Tabulated phonon-limited resistivity at 300 K and formation energy of crystals that contain silicon

Calculations with PBEsol in ABINIT provided the phonon-limited resistivity at 300 K and formation energy of 7 crystals that contain silicon, which are listed in the table below.

| crystal | structure | resistivity from phonons at 300 K (μΩ cm) | formation energy (eV/atom) |
|---|---|---|---|
| HfWSi | P3m1 | 66.78 | 0.017 |
| Ta2Si | I4/mcm | 38.48 | −0.603 |
| SrSi2 | CdI2 type | 22.34 | −0.417 |
| TaNbSi | P3m1 | 22.14 | −0.058 |
| CaSi2 | CdI2 type | 21.68 | −0.411 |
| W2SiC | P-6m2 | 17.76 | −0.057 |
| WSi2 | I4/mmm | 10.89 | −0.444 |

With 66.78 μΩ cm, the phonon-limited resistivity at 300 K of HfWSi is the highest in the table. That of WSi2, 10.89 μΩ cm, is the lowest. Knowing the formation energy of a crystal in this table gives no clear indication of its phonon-limited resistivity at 300 K.